The following data cover 15 crystals that contain indium. For each, the table gives the Debye temperature and bulk modulus, calculated with PET-OMAD-S in UPET.

| crystal | structure | elastic Debye temperature (K) | bulk modulus (GPa) |
|---|---|---|---|
| InBr | Cmcm | 132 | 21.27 |
| Rb2NaInF6 | Fm-3m | 296 | 39.21 |
| In2SbAs | R3m | 208 | 44.89 |
| Al2InAs3 | Imm2 | 301 | 62.10 |
| Al2In3As4N | R3m | 280 | 66.47 |
| AlGa2InAs2N2 | Cm | 373 | 97.21 |
| Zr4AlIn | P-6m2 | 316 | 99.62 |
| GaIn4As3N8 | P3m1 | 281 | 123.82 |
| ScInPd2 | Heusler | 266 | 125.39 |
| Al2GaIn3N6 | P31m | 485 | 155.83 |
| Al2GaInN4 | P-42m | 598 | 173.52 |
| Y3Sc2InN6 | P3m1 | 605 | 175.43 |
| YAlInN3 | P-3m1 | 545 | 183.51 |
| Sc3GaInN5 | R3m | 610 | 195.89 |
| ScAl2InN4 | P2/m | 767 | 218.96 |

As a rule, crystals with a higher Debye temperature also have a higher bulk modulus, though the tendency is not strict. Al2InAs3 and ScInPd2 show an exception. The Debye temperature is higher for Al2InAs3 (301 K, against 266 K for ScInPd2), yet the bulk modulus of Al2InAs3 is lower: 62.10 GPa against 125.39 GPa. The Debye temperature ranges from 132 K for InBr to 767 K for ScAl2InN4. Averaged over the 9 crystals that contain nitrogen, the Debye temperature is 505 K, compared with 253 K for the rest.